Crystals that contain antimony: calculated band gaps

I calculated the band gaps of 7 crystals that contain antimony with rSCAN, using VASP, and collect the results in the table below. All calculations start from structures that I relaxed previously with HSE06. The mean atomic mass follows from the formula and does not depend on the calculations.

<table>
<tr><th>crystal</th><th>structure</th><th>mean atomic mass (u)</th><th>band gap (eV)</th></tr>
<tr><td>InSbF6</td><td>R-3</td><td>43.82</td><td>3.75</td></tr>
<tr><td>Ba2BiSbO6</td><td>R-3</td><td>70.14</td><td>2.32</td></tr>
<tr><td>AlCdSbTe</td><td>R3m</td><td>97.19</td><td>1.40</td></tr>
<tr><td>BaSbO3</td><td>R-3</td><td>61.42</td><td>1.05</td></tr>
<tr><td>Al2GaCd3Sb3Te3</td><td>Cm</td><td>100.75</td><td>0.99</td></tr>
<tr><td>AlGa2Cd3Sb3Te3</td><td>Cm</td><td>104.31</td><td>0.59</td></tr>
<tr><td>GaCdSbTe</td><td>R3m</td><td>107.87</td><td>0.21</td></tr>
</table>

On the whole, the band gap falls as the mean atomic mass rises: where the mean atomic mass is higher, the band gap is mostly smaller. This does not hold for Ba2BiSbO6 and BaSbO3. Although Ba2BiSbO6 has the higher mean atomic mass (70.14 u against 61.42 u), its band gap (2.32 eV) is larger than that of BaSbO3 (1.05 eV). The calculated band gap is smallest for GaCdSbTe, with 0.21 eV, and largest for InSbF6, with 3.75 eV. The mean band gap is 0.80 eV among the 4 crystals that contain cadmium and 2.37 eV among those that do not.